**Crystals that contain sodium: volume per atom, formation energy and density**

The 8 crystals that contain sodium in this table are compared by volume per atom, formation energy and density. The calculations used PET-MAD-S 1.6 and were run in UPET. No calculation is involved in the mean atomic mass, which follows from the composition given by the formula.

| crystal | volume per atom (Å³) | mean atomic mass (u) | formation energy (eV/atom) | density (g/cm³) |
|---|---|---|---|---|
| NaLi2AgH8N4 (C2) | 9.815 | 13.1 | -0.34 | 2.208 |
| NaBr (P6_3/mmc) | 32.205 | 51.4 | -1.84 | 2.653 |
| NaBr2Cl (P4/mmm) | 32.652 | 54.6 | -1.08 | 2.775 |
| CsNaTe (P4/nmm) | 40.110 | 94.5 | -1.26 | 3.912 |
| Na4Ag2SbAs (Amm2) | 24.447 | 63.0 | -0.46 | 4.282 |
| NaLiGa2Te4 (I-4) | 32.249 | 85.0 | -0.74 | 4.375 |
| NaZn2Ga2 (I4/mmm) | 18.471 | 58.6 | -0.12 | 5.272 |
| NaBi (NiAs type) | 30.411 | 116.0 | 0.05 | 6.333 |

CsNaTe has the largest volume per atom in the table (40.110 Å³). The smallest volume per atom is found for NaLi2AgH8N4 (9.815 Å³). In most of the table, where the volume per atom is larger, the formation energy is lower. The tendency does not hold for NaBr2Cl and NaBr. The volume per atom of NaBr2Cl, 32.652 Å³, is larger than that of NaBr, 32.205 Å³, but its formation energy, -1.08 eV/atom, is higher than the -1.84 eV/atom of NaBr. NaBr and NaLiGa2Te4 have nearly the same volume per atom (32.205 Å³ and 32.249 Å³) but clearly different formation energies (-1.84 eV/atom and -0.74 eV/atom).